# Computed maximum atomic spin moment, volume per atom and formation energy of crystals of four elements

All values in the table come from PBE+U calculations in VASP 6.6.1, and they cover the maximum atomic spin moment, volume per atom and formation energy of 15 crystals of four elements.

\begin{tabular}{lrrrr}
\hline
crystal & structure & max. spin moment of an atom (μB) & volume per atom (Å³) & formation energy (eV/atom) \\
\hline
Rb2NaGdF6 & I4/m & 6.8 & 18.68 & -3.562 \\
BaCa3Mn4F16 & Cm & 4.7 & 15.15 & -3.539 \\
Gd2MnCoO6 & P2\_1/c & 6.8 & 11.57 & -2.816 \\
Ba3LiVO6 & R-3c & 0.0 & 15.46 & -2.806 \\
CsRb2CoF5 & P4/mbm & 2.7 & 21.40 & -2.709 \\
Rb3VO3F2 & Fmm2 & 0.0 & 20.69 & -2.616 \\
LiFeP2O7 & P2\_1 & 4.4 & 12.20 & -2.542 \\
LiCoNiF6 & P4\_2nm & 3.3 & 11.02 & -2.494 \\
K4CoSi2O7 & P-1 & 2.7 & 17.72 & -2.461 \\
Cr2InBiO6 & R3 & 2.9 & 12.05 & -2.033 \\
MgZnFe4O8 & R3m & 4.3 & 10.97 & -1.931 \\
LiCoMo2O8 & C2/c & 3.1 & 11.06 & -1.920 \\
Mn2PbSb3O8 & Ama2 & 4.6 & 16.95 & -1.825 \\
RbVMn2O7 & P2/c & 2.9 & 12.61 & -1.825 \\
LaGdCu4Sn4 & P4mm & 6.9 & 21.46 & -0.409 \\
\hline
\end{tabular}

LaGdCu4Sn4 has the largest volume per atom in the table, at 21.46 Å³, and MgZnFe4O8 the smallest, at 10.97 Å³. I can't see any clear relation between the formation energy and the volume per atom in this table. For LiCoNiF6 and K4CoSi2O7, a similar formation energy (-2.494 eV/atom, -2.461 eV/atom) goes with a clearly different volume per atom (11.02 Å³, 17.72 Å³).